This table covers 10 crystals that contain nitrogen. For each, it gives the volume per atom and band gap, calculated with r2SCAN+D3(BJ) in GPAW 26.7.0.

\begin{tabular}{lrrr}
\hline
crystal & structure & volume per atom (Å³) & band gap (eV) \\
\hline
B4PN3 & P-6m2 & 10.68 & 0.20 \\
InBN2 & R3 & 12.15 & 0.17 \\
AlN & WC type & 8.74 & 0.77 \\
AlB7N8 & P-6m2 & 9.81 & 2.94 \\
B4SbN3 & P-6m2 & 12.68 & 0.00 \\
ZnGeN2 & P-6m2 & 12.64 & 0.00 \\
Ga3AlN4 & P3m1 & 11.30 & 2.84 \\
ZnSnN2 & P-6m2 & 14.43 & 0.00 \\
B4AsN3 & P-6m2 & 11.38 & 0.22 \\
Ga3InN4 & P3m1 & 12.48 & 1.08 \\
\hline
\end{tabular}

The volume per atom ranges from 8.74 Å³ for AlN to 14.43 Å³ for ZnSnN2. Band gap and volume per atom mostly run in opposite directions. A larger band gap usually comes with a smaller volume per atom. Compare Ga3InN4 with B4PN3. The band gap of Ga3InN4 is larger, at 1.08 eV against 0.20 eV. But its volume per atom is larger, at 12.48 Å³ against 10.68 Å³. For the 3 crystals that contain aluminium, the volume per atom averages 9.95 Å³. The remaining crystals average 12.35 Å³. Along B4PN3 10.68 Å³, B4AsN3 11.38 Å³, B4SbN3 12.68 Å³, the volume per atom goes up at each step. The series differs in one element, which moves down its group.